Formation energy and density of states near the Fermi level of crystals of space group C2/m that contain copper

The 8 crystals of space group C2/m that contain copper in the table below were treated with PBEsol in VASP 6.6.1, and their calculated formation energy and density of states near the Fermi level are listed. It should be borne in mind that the mean atomic mass is determined by the formula and not by the calculations.

| crystal | formation energy (eV/atom) | DOS within 0.2 eV of the Fermi level (states/eV per atom) | mean atomic mass (u) |
|---|---|---|---|
| Cu3BiTe4 | 0.01 | 0.405 | 113.75 |
| In3Cu | 0.09 | 0.373 | 102.00 |
| LiCuAgTe2 | −0.06 | 0.356 | 86.71 |
| NiCu3Ag2 | 0.14 | 0.446 | 77.51 |
| LiCuAgSe2 | −0.21 | 0.312 | 67.26 |
| ZnCu6 | −0.03 | 0.293 | 63.81 |
| Al3Cu3Ag2 | −0.08 | 0.224 | 60.92 |
| Al3Cu2 | −0.12 | 0.309 | 41.61 |

In general, the density of states near the Fermi level tends to be higher where the formation energy is higher. This tendency is not without exceptions. ZnCu6 has a higher formation energy than LiCuAgSe2 (−0.03 eV/atom against −0.21 eV/atom), yet its density of states near the Fermi level is lower (0.293 states/eV per atom against 0.312 states/eV per atom). Of the crystals considered, NiCu3Ag2 has the highest formation energy, at 0.14 eV/atom, whereas LiCuAgSe2, at −0.21 eV/atom, has the lowest.